## Table of mean nearest-neighbour distance and maximum zone-centre phonon frequency without LO shift for crystals that contain platinum

Using SevenNet-l3i5 as implemented in SevenNet 0.13.0, the mean nearest-neighbour distance and maximum zone-centre phonon frequency without LO shift were computed for 11 crystals that contain platinum. The table summarizes these values.

| crystal | mean nearest-neighbour distance (Å) | max. phonon at Γ, no LO shift (cm⁻¹) |
|---|---|---|
| Mg2Pt3O8 (R-3m) | 2.0632 | 626 |
| LiPtGe2 (Pnnm) | 2.5510 | 484 |
| PtIr2RuSi4 (Pm) | 2.4376 | 421 |
| Pt3IrSi4 (Pm) | 2.4233 | 383 |
| Al3CoNiPt (Amm2) | 2.4897 | 374 |
| Al3NiPt (P3m1) | 2.5028 | 357 |
| MnCoNiPt (Pmmm) | 2.5926 | 249 |
| BaPt2Te3 (P4_12_12) | 2.7597 | 211 |
| HgPt6Sn (R-3m) | 2.7473 | 174 |
| PdPt5 (P-6m2) | 2.7859 | 170 |
| AuHg2PtGe2 (R-3m) | 2.7184 | 136 |

A larger mean nearest-neighbour distance usually goes together with a lower maximum zone-centre phonon frequency without LO shift in this table. A case that does not fit is that of LiPtGe2 and Pt3IrSi4. The mean nearest-neighbour distance is 2.5510 Å for LiPtGe2 and 2.4233 Å for Pt3IrSi4, and the maximum zone-centre phonon frequency without LO shift is 484 cm⁻¹ and 383 cm⁻¹, so the crystal with the larger mean nearest-neighbour distance here has the higher maximum zone-centre phonon frequency without LO shift. In this set, Mg2Pt3O8 stands at the top in maximum zone-centre phonon frequency without LO shift, with 626 cm⁻¹, and AuHg2PtGe2 at the bottom, with 136 cm⁻¹.